**Maximum shift of a host atom and gap between filled and empty levels of oxygen vacancies in crystals that contain oxygen**

The 7 oxygen vacancies in crystals that contain oxygen in the table below were treated with r2SCAN+D3(BJ) in the unnamed plane-wave code, and their calculated maximum shift of a host atom and gap between filled and empty levels are listed.

```
crystal     crystal structure                                                     defect  max. shift of a host atom (Å)  gap between filled and empty levels (eV)
AgCNO                    Cmcm                                O vacancy, cell of 31 atoms                           1.30                                      2.54
K3NbO8                  I-42m                  O vacancy (3-fold site), cell of 23 atoms                           0.80                                      3.24
AlIn2Cu3O6               C2/m  O vacancy (next to 2 Al, 1 Cu and 1 In), cell of 35 atoms                           0.67                                      1.49
Si3SnO8                  C2/m        O vacancy (next to 2 Si and 1 Sn), cell of 47 atoms                           0.44                                      3.97
Zn3CdO4                  P3m1                  O vacancy (site 3 of 8), cell of 47 atoms                           0.35                                      0.53
Zn2CdO3                  P3m1                  O vacancy (site 5 of 6), cell of 47 atoms                           0.34                                      0.08
Ba2LaTaO6                 R-3                                O vacancy, cell of 29 atoms                           0.19                                      0.52
```

The O vacancy in AgCNO shows the largest maximum shift of a host atom (1.30 Å) and the O vacancy in Ba2LaTaO6 the smallest (0.19 Å). In general, the gap between filled and empty levels tends to be larger where the maximum shift of a host atom is larger. This tendency is not without exceptions. The O vacancy in AgCNO has a larger maximum shift of a host atom than the O vacancy in Si3SnO8 (1.30 Å against 0.44 Å), yet its gap between filled and empty levels is smaller (2.54 eV against 3.97 eV).